### Table of crystals that contain gallium with computed volume per atom, band gap and Young's modulus

The table below lists volume per atom, band gap and Young's modulus for 7 crystals that contain gallium, all calculated with LDA in VASP.

\begin{tabular}{lrrrr}
\hline
crystal & structure & volume per atom (Å³) & band gap (eV) & Young's modulus (GPa) \\
\hline
Ga2Au & antifluorite & 18.25 & 0.0 & 55.25 \\
GaAlSb2 & P3m1 & 28.30 & 0.2 & 77.55 \\
AlGa3SbAs3 & Pmm2 & 23.61 & 0.4 & 101.11 \\
AlGa3SbP3 & Pmm2 & 21.66 & 0.7 & 114.88 \\
ScGaCu2O4 & P-3m1 & 11.43 & 1.3 & 144.31 \\
Ba2ScGaO4F2 & I4/mmm & 13.02 & 3.5 & 205.03 \\
LuAl2GaO6 & R3 & 9.69 & 4.4 & 255.55 \\
\hline
\end{tabular}

The volume per atom and the Young's modulus tend to move in opposite directions: where the volume per atom is larger, the Young's modulus is mostly lower. The tendency does not hold for AlGa3SbAs3 and Ga2Au. The volume per atom is 23.61 Å³ for AlGa3SbAs3 and 18.25 Å³ for Ga2Au, while the Young's modulus is 101.11 GPa and 55.25 GPa respectively, so the Young's modulus of AlGa3SbAs3 is higher. Looking at the volume per atom, GaAlSb2 sits at the top with 28.30 Å³, while LuAl2GaO6 is at the bottom with 9.69 Å³. A mean volume per atom of 11.38 Å³ holds for the 3 crystals that contain oxygen, while the rest average 22.95 Å³. Keep in mind that some of these crystals exist only on paper, and calculations like these cannot show whether all of them can be made.